Computed formation energy and effective hole mass across crystals of four elements

For 13 crystals of four elements, the formation energy and effective hole mass were calculated with PBE using GPAW 26.7.0. The results are given below.

```
crystal     structure  formation energy (eV/atom)  hole mass (mₑ)
GeSn2Te2Se       P3m1                     -0.2542           0.147
Tl2CdSnTe4      I-42m                     -0.3002           0.436
GaTlTeSe         Amm2                     -0.4571           0.600
SrMgZnN2         P2/m                     -0.4799           0.356
KNaH2Se2           Pm                     -0.6174           0.781
Li2AlGaTe4        I-4                     -0.6770           0.384
Mg4Si3GeN8         P1                     -0.9728           1.595
CsSnPbCl5        Fmmm                     -1.3870           2.025
TiSnPb2O6        Pmm2                     -1.8176           0.614
ZrTiGe2O6        Amm2                     -2.2211           0.834
HfSi2SnO8          Cm                     -2.4316           4.124
Sr2ZrSnO6        P4/m                     -2.7534           1.207
ZrHf2MoO8        Amm2                     -2.9417           1.742
```

The effective hole mass is mostly smaller where the formation energy is higher, though not in every case. The tendency does not hold for CsSnPbCl5 and Sr2ZrSnO6. The formation energy of CsSnPbCl5 is higher, -1.3870 eV/atom against -2.7534 eV/atom, but its effective hole mass, 2.025 mₑ, is larger than that of Sr2ZrSnO6, 1.207 mₑ. At 4.124 mₑ, the effective hole mass of HfSi2SnO8 is the largest in the set. That of GeSn2Te2Se, 0.147 mₑ, is the smallest. Averaged over the 4 crystals that contain tellurium, the effective hole mass is 0.392 mₑ, against 1.475 mₑ for the rest. It is not clear from such calculations that all of these crystals can be made, and some of them are purely hypothetical.